Density and mean nearest-neighbour distance of crystals of three elements

Below are calculated density and mean nearest-neighbour distance for 8 crystals of three elements. Method: PBE, program: GPAW 26.7.0. Mean atomic mass is listed for reference. It follows from the formula.

| crystal | density (g/cm³) | mean nearest-neighbour distance (Å) | mean atomic mass (u) |
|---|---|---|---|
| Ca3ZnO4 (P-43m) | 3.152 | 2.134 | 31 |
| Al3InC3 (P-6m2) | 3.972 | 2.033 | 33 |
| AlTlH4 (I4/mcm) | 5.367 | 1.914 | 39 |
| Be2TeSe (P-4m2) | 4.658 | 2.322 | 56 |
| Si5GeSn2 (Pm) | 3.843 | 2.427 | 56 |
| ScTi4Ta (F-43m) | 6.116 | 2.846 | 70 |
| SnAsF (half-Heusler) | 5.867 | 2.694 | 71 |
| Zr3HfSe8 (Pmmm) | 6.358 | 2.789 | 90 |

Crystals with a larger mean nearest-neighbour distance mostly have a higher mean atomic mass as well, though not in every case. Ca3ZnO4 and AlTlH4 go against this. Ca3ZnO4 has the larger mean nearest-neighbour distance of the two (2.134 Å against 1.914 Å), yet its mean atomic mass is lower: 31 u against 39 u. ScTi4Ta has the largest mean nearest-neighbour distance in the table at 2.846 Å, and AlTlH4 the smallest at 1.914 Å.